## Crystals of four elements: density, elastic constant C44 and elastic constant C13

The table lists density, elastic constant C44 and elastic constant C13 for 7 crystals of four elements. All values were calculated with PBEsol in VASP.

```
crystal	density (g/cm³)	C44 (GPa)	C13 (GPa)
ZnCdHgSe3 (P3m1)	6.4	15	39.2
Cu2HgSiTe4 (I-42m)	6.6	31	47.4
Ca3Ag3SbP2 (P-6)	5.6	44	45.2
CaCd2SbP (P3m1)	5.6	24	30.7
K2Ag2TeSe (P4mm)	5.1	11	20.6
Hf2WCN2 (P3m1)	14.3	141	111.4
SrLi2PbH6 (P4/mmm)	5.0	45	17.6
```

In most cases, the density is higher when the elastic constant C13 is higher. This is a tendency, not a law. Not every crystal fits. Ca3Ag3SbP2 has a higher elastic constant C13 than ZnCdHgSe3 (45.2 GPa against 39.2 GPa), but a lower density (5.6 g/cm³ against 6.4 g/cm³). Compare the two ends. Hf2WCN2 shows the highest density, 14.3 g/cm³. SrLi2PbH6 shows the lowest density, 5.0 g/cm³. Keep in mind one limit. These calculations cannot tell whether every crystal here can be made. Some of them exist only on paper.